# Calculated electron affinity, ionisation energy and mean nearest-neighbour distance of films that contain tin

The table below lists the electron affinity, ionisation energy and mean nearest-neighbour distance of 6 films that contain tin. All values were calculated with PBE in VASP 6.6.1.

| crystal | crystal structure | film | electron affinity (eV) | ionisation energy (eV) | mean nearest-neighbour distance (Å) |
|---|---|---|---|---|---|
| ZnSnO3(100) | C2/m | 12.6 Å | 5.58 | 6.2 | 1.985 |
| SrSnO3(001) | Pnma | 8.7 Å | 4.70 | 5.8 | 2.139 |
| SrSnSe2(11-20) | R-3m | 6.6 Å | 3.50 | 3.6 | 3.006 |
| SnSe(001) | rock salt | 9.0 Å | 3.85 | 4.2 | 2.925 |
| CaMg2Sn2S5(100) | I4/mmm | 4.0 Å | 2.98 | 5.1 | 2.551 |
| MgSnTeC(11-20) | – | 8 Å, Te at the surface | 4.34 | 4.5 | 2.294 |

The table shows a tendency for the mean nearest-neighbour distance to decrease as the electron affinity increases. The tendency does not hold for SrSnSe2(11-20) and CaMg2Sn2S5(100): SrSnSe2(11-20) has the larger electron affinity, 3.50 eV against 2.98 eV, but a larger mean nearest-neighbour distance, 3.006 Å against 2.551 Å. The electron affinity ranges from 2.98 eV for CaMg2Sn2S5(100) to 5.58 eV for ZnSnO3(100).